Calculated quantities: maximum shift of a host atom and defect formation energy. Set: 9 point defects in crystals that contain molybdenum. Method: PET-OMAD-S. Program: UPET 0.3.1.

| crystal | crystal structure | defect | max. shift of a host atom (Å) | defect formation energy (eV) |
|---|---|---|---|---|
| Al5CuWMo | P4/mmm | Cu-on-Mo antisite, cell of 32 atoms | 0.092 | 0.8 |
| Ta2Mo2AsP3 | Cm | As-on-P antisite (site 3 of 3), cell of 24 atoms | 0.065 | 0.8 |
| HfMo2 | cubic Laves | C interstitial, cell of 25 atoms | 0.532 | 1.1 |
| AlMoB | Cmcm | B vacancy, cell of 29 atoms | 0.097 | 1.4 |
| TiMo2Si6 | C222 | B interstitial, cell of 37 atoms | 0.356 | 1.5 |
| W3Mo5N8 | Cm | N vacancy (site 6 of 6), cell of 31 atoms | 0.137 | 2.2 |
| Ru6WMo | P-6m2 | Ru vacancy (site 2 of 2), cell of 23 atoms | 0.025 | 2.9 |
| TaMoCN | P3m1 | N interstitial, cell of 33 atoms | 0.446 | 3.6 |
| W2MoSi6 | Fmmm | Si-on-W antisite, cell of 27 atoms | 0.072 | 4.1 |

Maximum shift of a host atom and defect formation energy do not follow each other in any evident way here.